### Films with (10-10) faces that contain carbon: calculated work function, surface energy and density of states near the Fermi level

The work function, surface energy and density of states near the Fermi level in this table belong to 13 films with (10-10) faces that contain carbon and result from calculations with PBE in VASP 6.6.1.

```
crystal	crystal structure	film	work function (eV)	surface energy (J/m²)	DOS within 0.2 eV of the Fermi level (states/eV per atom)
ScVC2(10-10)	R-3m	3.5 Å	3.1	2.2	0.68
Hf2TiC3(10-10)	P-3m1	11.2 Å	3.6	3.8	0.46
Ta2C(10-10)	CdI2 type	10.8 Å	3.7	3.6	0.70
ZrHfC2(10-10)	R-3m	4.8 Å	3.9	3.9	0.90
NbC(10-10)	P6_3/mmc	6.4 Å	3.9	2.0	0.60
HfTiC2(10-10)	R-3m	5.5 Å	3.9	3.8	0.66
TiVC2(10-10)	R-3m	5.2 Å	4.1	3.6	0.59
HfTaC2(10-10)	R-3m	5.6 Å	4.2	3.6	0.56
V3CN2(10-10)	P-3m1	7.6 Å	4.2	2.1	0.67
RbC8(10-10)	P6/mmm	4.3 Å	4.2	1.8	0.20
Ti2AlC(10-10)	P6_3/mmc	5.3 Å	4.2	2.4	0.84
TiTa2C3(10-10)	P-3m1	5.4 Å	4.5	3.7	0.63
MoC(10-10)	NiAs type	5.0 Å	4.5	2.3	0.76
```

The density of states near the Fermi level goes up and down with no clear dependence on the surface energy. ZrHfC2(10-10) has the highest density of states near the Fermi level in the table, 0.90 states/eV per atom, and RbC8(10-10) has the lowest, 0.20 states/eV per atom.